## Calculated density of states near the Fermi level, maximum atomic spin moment and work function of films with (10-10) faces

This table contains calculated density of states near the Fermi level, maximum atomic spin moment and work function for 6 films with (10-10) faces. Method: r2SCAN+rVV10. Program: VASP. The calculations used structures previously relaxed with PBEsol.

| crystal | crystal structure | film | DOS within 0.2 eV of the Fermi level (states/eV per atom) | max. spin moment of an atom (μB) | work function (eV) |
|---|---|---|---|---|---|
| CrTe(10-10) | – | 10 Å, Te at the surface | 0.3 | 3.93 | 4.6 |
| FePd(10-10) | NiAs type | 4.6 Å | 0.8 | 3.10 | 4.7 |
| Cr3Te2S(10-10) | – | 10 Å, S at the surface | 0.3 | 3.94 | 4.7 |
| Cr3Te2Se(10-10) | – | 10 Å, Se at the surface | 0.3 | 3.94 | 4.7 |
| CrSb(10-10) | NiAs type | 13.7 Å | 0.4 | 3.42 | 5.0 |
| Ni(10-10) | hcp | 10.6 Å | 1.5 | 0.86 | 4.9 |

Splitting the table into the 3 crystals that contain tellurium and the rest gives a mean maximum atomic spin moment of 3.94 μB for the first group and 2.46 μB for the second. Where the density of states near the Fermi level is higher, the maximum atomic spin moment is mostly smaller.